## Crystals of space group R3m: calculated band gap and maximum atomic spin moment

This entry collects band gap and maximum atomic spin moment for 8 crystals of space group R3m. The values come from r2SCAN calculations carried out in VASP 6.6.1.

| crystal | band gap (eV) | max. spin moment of an atom (μB) |
|---|---|---|
| FeCo3Ni3 | 0.0 | 2.754 |
| VSi4C5 | 0.0 | 0.932 |
| LaFeO3 | 1.6 | 3.918 |
| Co3Ni3Ir | 0.0 | 1.984 |
| Fe2Co2Ni | 0.0 | 2.824 |
| MnPbTeS | 0.8 | 4.432 |
| CrAgS2 | 1.1 | 3.041 |
| MnZn4Se5 | 0.9 | 4.421 |

Crystals with a larger maximum atomic spin moment generally have a larger band gap as well, though not without exception. The tendency does not hold for MnPbTeS and LaFeO3. Although MnPbTeS has a larger maximum atomic spin moment (4.432 μB, against 3.918 μB for LaFeO3), its band gap of 0.8 eV is smaller than the 1.6 eV of LaFeO3.